Here we have 9 hafnium vacancies, and for each one the table lists the defect formation energy and density of states near the Fermi level, all calculated with PBEsol in VASP.

```
crystal     crystal structure                                                                  defect  defect formation energy (eV)  DOS within 0.4 eV of the Fermi level (states/eV per atom)
ZrHfCN                    R3m                                            Hf vacancy, cell of 27 atoms                          6.07                                                       0.17
Zr4Hf4C3N5                 Cm                              Hf vacancy (site 4 of 4), cell of 31 atoms                          5.89                                                       0.22
CaHfAs2                  R-3m  Hf vacancy, −0.5% biaxial strain in the (0001) plane, cell of 27 atoms                          5.54                                                       0.38
HfTi2CN2                P-3m1                                            Hf vacancy, cell of 23 atoms                          3.82                                                       0.22
HfTiN2                   P2/m                              Hf vacancy (site 2 of 2), cell of 23 atoms                          3.26                                                       0.34
Zr3HfN4                  C2/m                                            Hf vacancy, cell of 31 atoms                          3.16                                                       0.27
Hf3P2                    Pnma                              Hf vacancy (site 1 of 3), cell of 39 atoms                          3.09                                                       0.47
MgZrHf2                  Pmm2                              Hf vacancy (site 3 of 4), cell of 23 atoms                          2.52                                                       1.10
HfZn2             cubic Laves                                            Hf vacancy, cell of 23 atoms                          1.73                                                       0.73
```

Of all the crystals here, the Hf vacancy in ZrHfCN gives the highest defect formation energy, 6.07 eV, and the Hf vacancy in HfZn2 the lowest defect formation energy, 1.73 eV. Most of the time, the crystal with the higher density of states near the Fermi level is the one with the lower defect formation energy. Not every pair fits. With 0.38 states/eV per atom, the Hf vacancy in CaHfAs2 has a higher density of states near the Fermi level than the Hf vacancy in Zr3HfN4 (0.27 states/eV per atom), and still its defect formation energy of 5.54 eV is higher than that of the Hf vacancy in Zr3HfN4, 3.16 eV. Here's one grouping: 3 crystals that contain carbon, with a mean defect formation energy of 5.26 eV, and the others, with a mean of 3.22 eV. Energies of the defects are for atoms exchanged with the pure elements, and the defects are neutral.